Crystals that contain oxygen: calculated volume per atom, minimum direct gap and density

The table lists the volume per atom, minimum direct gap and density of 9 crystals that contain oxygen, calculated with revTPSS in VASP. The mean atomic mass given for each crystal follows from its formula alone.

```
crystal     structure  volume per atom (Å³)  mean atomic mass (u)  minimum direct gap (eV)  density (g/cm³)
WO3            P4/ncc                13.857                    58                      1.0             6.95
WO3            P2_1/c                13.960                    58                      1.5             6.89
WSnO5            I4mm                19.095                    55                      2.3             4.75
Sr3Zr2HfO9     P4/mmm                14.252                    51                      3.8             5.96
Rb2CdSe2O6       R-3m                17.540                    49                      4.1             4.62
LaLuAl2O6        Imm2                10.300                    46                      4.4             7.48
ZrHfO4          P-4m2                11.156                    56                      4.4             8.28
HfO2         P4_2/nmc                10.981                    70                      4.8            10.61
SiO2         P4_12_12                15.410                    20                      5.9             2.16
```

As a rule, though not always, a higher density comes with a smaller volume per atom. WSnO5 and SiO2 run against this trend. The density of WSnO5 is higher (4.75 g/cm³ versus 2.16 g/cm³), while its volume per atom is larger (19.095 Å³ versus 15.410 Å³). The higher density of WSnO5 compared with SiO2, despite its larger volume per atom, comes from its heavier atoms: the mean atomic mass is 55 u for WSnO5 and 20 u for SiO2. As density is mean atomic mass over volume per atom, this accounts for the difference. Among the 3 crystals that contain hafnium, the volume per atom averages 12.130 Å³. Among the remaining crystals it averages 15.027 Å³. The volume per atom is largest for WSnO5, at 19.095 Å³, and smallest for LaLuAl2O6, at 10.300 Å³.